Calculations with PBEsol+D3(BJ) in VASP 6.6.1 yield the density and volume per atom of 6 elemental crystals, which the table collects.

| crystal | density (g/cm³) | volume per atom (Å³) |
|---|---|---|
| W (bcc) | 19.9 | 15.4 |
| W (fcc) | 19.5 | 15.7 |
| I (Cmce) | 5.9 | 35.8 |
| Ca (fcc) | 1.7 | 38.3 |
| Na (hcp) | 1.2 | 33.1 |
| K (bcc) | 1.0 | 65.2 |

As a tendency, the volume per atom is smaller in those crystals whose density is higher. I and Na depart from this pattern. The density is higher for I (5.9 g/cm³) than for Na (1.2 g/cm³), yet the volume per atom of I, at 35.8 Å³, is larger than the 33.1 Å³ found for Na. The higher density of I despite its larger volume per atom follows from its mean atomic mass, 126.90 u, compared with 22.99 u for Na. With 19.9 g/cm³, W (bcc) has the highest density of all, while the density of K, 1.0 g/cm³, is the lowest in the table.